Listed here are 6 crystals of two elements with their density, static permittivity and electronic permittivity, calculated at the PBE level using Quantum ESPRESSO 7.5.

| crystal | structure | density (g/cm³) | static relative permittivity | electronic relative permittivity |
|---|---|---|---|---|
| GaN | zinc blende | 5.89 | 10.96 | 6.105 |
| BeTe | zinc blende | 4.99 | 8.61 | 7.482 |
| SnO2 | P3_121 | 4.56 | 7.54 | 3.628 |
| K2Se | antifluorite | 2.27 | 6.22 | 3.304 |
| LiI | wurtzite | 3.32 | 5.20 | 3.155 |
| BeF2 | P6_222 | 2.06 | 3.38 | 1.741 |

A higher static permittivity usually goes together with a higher density in this table. Compared with LiI, K2Se has a higher static permittivity, 6.22 against 5.20. Its density, however, is lower: 2.27 g/cm³ for K2Se and 3.32 g/cm³ for LiI. Among these crystals, the density reaches its maximum of 5.89 g/cm³ for GaN and its minimum of 2.06 g/cm³ for BeF2.